### Crystals that contain chromium: densities of states near the Fermi level

For 12 crystals that contain chromium, the densities of states near the Fermi level were calculated with LDA using CP2K. The results are given below. All structures were relaxed with PBEsol before these calculations. No calculation is involved in the mean atomic mass, which is determined by the formula.

```
crystal    structure  DOS within 0.2 eV of the Fermi level (states/eV per atom)  mean atomic mass (u)
CrMo3C2N2      P-6m2                                                       0.35                  49.0
CrSi           P2_13                                                       1.05                  40.0
TiCr3S6           R3                                                       0.38                  39.6
MnCr3AlGa       P4mm                                                       0.69                  51.3
Zr3CrN4         R-3m                                                       0.92                  47.7
TiCrP          P-62m                                                       0.53                  43.6
CrFeSiGe        P2_1                                                       0.83                  52.1
Ti2CrN3        P-3m1                                                       0.49                  31.6
Cr3Sn          Pm-3n                                                       0.90                  68.7
Cr3GaN         Pm-3m                                                       0.98                  47.9
CrMo3N4        P-6m2                                                       0.51                  49.5
Cr2N           P-31m                                                       1.01                  39.3
```

The density of states near the Fermi level varies without clear dependence on the mean atomic mass in this table. The mean atomic mass of CrSi (40.0 u) is close to that of TiCr3S6 (39.6 u), whereas the density of states near the Fermi level differs markedly, at 1.05 states/eV per atom and 0.38 states/eV per atom.